Please find below the lattice parameter c and mean nearest-neighbour distance of 17 crystals of space group P4/mmm that contain nitrogen, which I calculated with LAK in VASP. I should add that the mean atomic mass comes from the formula, not from the calculations.

| crystal | c (Å) | mean atomic mass (u) | mean nearest-neighbour distance (Å) |
|---|---|---|---|
| Li5MoAs2N | 3.9808 | 32.7 | 2.239 |
| TiCrCN | 4.2708 | 31.5 | 2.135 |
| Ti2CN | 4.3219 | 30.4 | 2.158 |
| TiTaCN | 4.3910 | 63.7 | 2.196 |
| TiNbCN | 4.4239 | 41.7 | 2.212 |
| HfTiN2 | 4.4274 | 63.6 | 2.214 |
| InAlN2 | 4.4292 | 42.5 | 2.215 |
| ZrTiN2 | 4.4704 | 41.8 | 2.235 |
| HfGeN2 | 4.6104 | 69.8 | 2.284 |
| K2CaIN | 4.6530 | 51.8 | 2.819 |
| YScN2 | 4.7519 | 40.5 | 2.376 |
| Na2CaIN | 4.7626 | 45.4 | 2.617 |
| Ga2PN | 4.7837 | 46.1 | 2.388 |
| YInN2 | 4.8387 | 57.9 | 2.418 |
| Sr2CaSbN | 4.9265 | 70.2 | 2.751 |
| InBiN2 | 4.9653 | 88.0 | 2.483 |
| CaAg2IN | 5.1025 | 79.3 | 2.550 |

Crystals with a larger lattice parameter c tend, on the whole, to have a larger mean nearest-neighbour distance as well. An exception can be seen in TiNbCN, whose lattice parameter c (4.4239 Å) is larger than that of Li5MoAs2N (3.9808 Å), while its mean nearest-neighbour distance (2.212 Å) is smaller than that of Li5MoAs2N (2.239 Å). Likewise, YInN2 has a larger lattice parameter c than K2CaIN, at 4.8387 Å against 4.6530 Å, but a smaller mean nearest-neighbour distance, at 2.418 Å against 2.819 Å. At 5.1025 Å, the lattice parameter c of CaAg2IN is the largest in the table. That of Li5MoAs2N, at 3.9808 Å, is the smallest.